# Band gap, ionisation energy and electron affinity of single layers

For 10 single layers the table gives band gap, ionisation energy and electron affinity, each value calculated at the vdW-DF-C09 level with SIESTA.

| crystal | band gap (eV) | ionisation energy (eV) | electron affinity (eV) |
|---|---|---|---|
| BN | 4.6 | 6.045 | 1.491 |
| GeSe | 1.2 | 4.630 | 3.458 |
| TiBrN | 0.6 | 6.083 | 5.524 |
| GeS | 1.5 | 4.772 | 3.306 |
| WMoSe4 | 1.6 | 5.501 | 3.926 |
| MoSe2 | 1.5 | 5.475 | 3.925 |
| IO3 | 1.3 | 8.074 | 6.807 |
| BrO3 | 0.8 | 8.135 | 7.326 |
| ZrNCl | 1.8 | 6.698 | 4.870 |
| GeTe | 0.8 | 4.245 | 3.452 |

The ionisation energy and the electron affinity go the same way on the whole, in that the higher the one, the larger the other, as a rule rather than without fail. The tendency does not hold for every pair. BN has the higher ionisation energy (6.045 eV against 4.630 eV for GeSe), yet its electron affinity of 1.491 eV is smaller than that of GeSe, at 3.458 eV. With ionisation energies of 6.045 eV and 6.083 eV, BN and TiBrN are practically level, while their electron affinities, 1.491 eV and 5.524 eV, differ clearly.